## Crystals of space group P-31m: formation energy, band gap and mean nearest-neighbour distance

This entry collects formation energy, band gap and mean nearest-neighbour distance of 11 crystals of space group P-31m. We calculated everything with LDA, using CP2K.

| crystal | formation energy (eV/atom) | band gap (eV) | mean nearest-neighbour distance (Å) |
|---|---|---|---|
| Zr10AlGaSn6 | −0.7107 | 0.0 | 2.8212 |
| PbAs2O6 | −1.4371 | 2.1 | 1.9166 |
| Sn6O | −0.0710 | 0.0 | 2.4577 |
| GaGeTe3 | −0.1044 | 0.0 | 2.5812 |
| InGeTe3 | −0.1809 | 0.2 | 2.6126 |
| NiSb2O6 | −1.1902 | 0.2 | 2.0210 |
| NiAs2O6 | −1.2512 | 0.8 | 1.8620 |
| HgAs2O6 | −1.2111 | 0.7 | 1.8979 |
| Zr10SiSb6As | −0.9256 | 0.0 | 2.7923 |
| Si6O | 0.2441 | 0.0 | 2.2333 |
| NiP2O6 | −1.9876 | 1.0 | 1.7306 |

There is a general tendency for a larger band gap to come with a smaller mean nearest-neighbour distance. InGeTe3 and Si6O don't fit this. The band gap of InGeTe3 is larger (0.2 eV vs. 0.0 eV), but its mean nearest-neighbour distance of 2.6126 Å is larger than the 2.2333 Å of Si6O.